# Results for films that contain indium: band gap and ionisation energy

Calculated values of band gap and ionisation energy are reported here for 13 films that contain indium. All calculations used PBEsol as implemented in CP2K 2026.2. Structures used here come from an earlier relaxation with PBE.

```
crystal            crystal structure                     film  band gap (eV)  ionisation energy (eV)
In3SbAsN(11-20)                 P3m1                    6.3 Å          0.266                   4.830
Sc4AlInN6(010)                  Cmmm                   13.4 Å          0.352                   3.873
Al5In2N7(0001)                     –  15 Å, In at the surface          0.426                   2.628
InBP2(11-20)                    P3m1                    7.3 Å          0.574                   4.977
InAlN2(110)                    I-42d                   10.1 Å          0.910                   5.377
Ga2InBiAs2(11-20)               P3m1                    4.3 Å          1.194                   4.881
InP(110)                 zinc blende                    8.4 Å          1.204                   5.378
AlIn4P5(11-20)                   R3m                    8.3 Å          1.409                   5.513
In2O3(10-11)                    R-3c                    6.9 Å          1.551                   8.034
LiInTe2(110)                   I-42d                    9.2 Å          1.614                   5.549
In2AsP(110)                    I-42d                    4.3 Å          1.683                   5.245
InBiO3(100)                     Pnma                   12.2 Å          1.765                   5.902
AlInO3(010)                       Cc                   12.3 Å          1.983                   6.545
```

The ionisation energy ranges from 2.628 eV for Al5In2N7(0001) to 8.034 eV for In2O3(10-11). Ionisation energy and band gap tend to move together here. Crystals with a higher ionisation energy mostly show a larger band gap. AlIn4P5(11-20) and In2AsP(110) do not follow this tendency. AlIn4P5(11-20) has the higher ionisation energy (5.513 eV against 5.245 eV), but its band gap is smaller (1.409 eV against 1.683 eV). Likewise, In3SbAsN(11-20) has a higher ionisation energy than Al5In2N7(0001) (4.830 eV against 2.628 eV) and yet a band gap that is smaller (0.266 eV against 0.426 eV). The ionisation energy of In3SbAsN(11-20) (4.830 eV) is close to that of Ga2InBiAs2(11-20) (4.881 eV), while their band gaps are 0.266 eV and 1.194 eV.